# Crystals that contain aluminium: calculated band gaps

Using HSE06 in VASP, we calculated the band gaps of 16 crystals that contain aluminium, which the table below summarizes. The crystal structures had been relaxed with r2SCAN before these calculations. The mean atomic mass is not a calculated result but follows directly from the chemical formula.

| crystal | structure | band gap (eV) | mean atomic mass (u) |
|---|---|---|---|
| AlHgAsSe | R3m | 1.1 | 95 |
| AlCuSe2 | Pmn2_1 | 0.9 | 62 |
| GaAlAs2 | P-4m2 | 1.9 | 62 |
| LaTa2AlO8 | Cm | 4.8 | 55 |
| Al5SbAs3P | Cm | 1.7 | 51 |
| BeAl2SiAs4 | I-42m | 1.8 | 49 |
| TaAlO4 | P-4m2 | 4.5 | 45 |
| Al2GaAsP2 | Imm2 | 2.1 | 43 |
| LaAlO3 | R-3c | 5.3 | 43 |
| AlInO3 | C2/m | 3.9 | 38 |
| TaAlSiGeO8 | I-4m2 | 5.4 | 36 |
| Sc2AlInO6 | R3 | 5.6 | 33 |
| Al4GaInN6 | Cm | 3.6 | 31 |
| YSc2Al2N5 | C2/m | 1.9 | 30 |
| YSc2AlO6 | R32 | 5.0 | 30 |
| ScAl3O6 | Cm | 6.2 | 22 |

Of the crystals in the table, ScAl3O6 has the largest band gap (6.2 eV) and AlCuSe2 the smallest band gap (0.9 eV). Crystals with a larger band gap tend to have a lower mean atomic mass. Compared with YSc2Al2N5, LaAlO3 has a larger band gap (5.3 eV against 1.9 eV) but a higher mean atomic mass (43 u against 30 u), contrary to the trend. For the 8 crystals that contain oxygen, the mean band gap is 5.1 eV. The remaining crystals average 1.9 eV.